## Computed mean nearest-neighbour distance and lattice thermal conductivity at 300 K for crystals of four elements

The mean nearest-neighbour distance and lattice thermal conductivity at 300 K in this table rest on calculations with PET-MAD-S 1.6+D3(BJ) in UPET 0.3.1 and cover 18 crystals of four elements. The calculations do not produce the mean atomic mass. The formula alone determines it.

```
crystal,structure,mean atomic mass (u),mean nearest-neighbour distance (Å),lattice thermal conductivity at 300 K (W/(m K))
ZnCd4Te3Se2,R3m,105.6,2.654,3
Zn2CdHgSe4,R3m,95.0,2.509,1
ZrHfSi2O8,I-4m2,37.8,1.704,18
Zn2CdHgS4,R3m,71.5,2.391,1
MgZnSeS,P3m1,50.2,2.419,13
HfSiSn2O8,Cmmm,47.7,1.909,15
Zn2CdHgTe4,R3m,119.3,2.695,2
CaAlPO,P6_3mc,28.5,2.045,13
CaAlBiO,P6_3mc,73.0,2.160,4
CaAlSbO,P6_3mc,51.2,2.136,5
Li2Zn2AsP,P-4m2,41.8,2.479,7
Ba2ZrTiO6,Fm-3m,51.0,2.174,7
Ba2HfTiO6,Fm-3m,59.7,2.172,8
Cd4HgTe3Se2,R3m,119.1,2.722,1
MgCd4Te3Se2,R3m,101.5,2.694,3
TiPtSe2S2,Cm,77.5,2.411,9
Ba2TiSnO6,Fm-3m,53.7,2.163,9
LiZnPS4,I-4,33.1,2.138,5
```

With mean atomic masses of 50.2 u and 51.2 u, MgZnSeS and CaAlSbO are close in mean atomic mass. Their lattice thermal conductivities at 300 K, 13 W/(m K) and 5 W/(m K), are not. In most pairs of crystals, the one with the higher mean atomic mass has the lower lattice thermal conductivity at 300 K. Against the trend, the lattice thermal conductivity at 300 K of TiPtSe2S2 is higher than that of CaAlSbO, 9 W/(m K) against 5 W/(m K), although its mean atomic mass is higher, 77.5 u against 51.2 u. A mean lattice thermal conductivity at 300 K of 14 W/(m K) holds for the 3 crystals that contain hafnium, against 6 W/(m K) for the rest.